**Computed lattice parameter a and product of resistivity and mean free path for crystals of space group I4/mmm**

For 6 crystals of space group I4/mmm, the lattice parameter a and product of resistivity and mean free path given in the table were obtained from LDA calculations performed with VASP 6.6.1.

| crystal | a (Å) | resistivity × mean free path (×10⁻¹⁶ Ω m²) |
|---|---|---|
| HfH2 | 3.44 | 18.4 |
| In | 3.34 | 7.0 |
| WSi2 | 3.19 | 47.6 |
| MoSi2 | 3.18 | 51.4 |
| NbW2 | 3.17 | 9.0 |
| TaW2 | 3.17 | 9.3 |

The largest product of resistivity and mean free path in the table is found for MoSi2, at 51.4 ×10⁻¹⁶ Ω m², and the smallest for In, at 7.0 ×10⁻¹⁶ Ω m². Comparing the lattice parameter a with the product of resistivity and mean free path, we find no clear trend in this table. The lattice parameter a of MoSi2 (3.18 Å) is close to that of TaW2 (3.17 Å), yet the two differ markedly in product of resistivity and mean free path, with 51.4 ×10⁻¹⁶ Ω m² against 9.3 ×10⁻¹⁶ Ω m².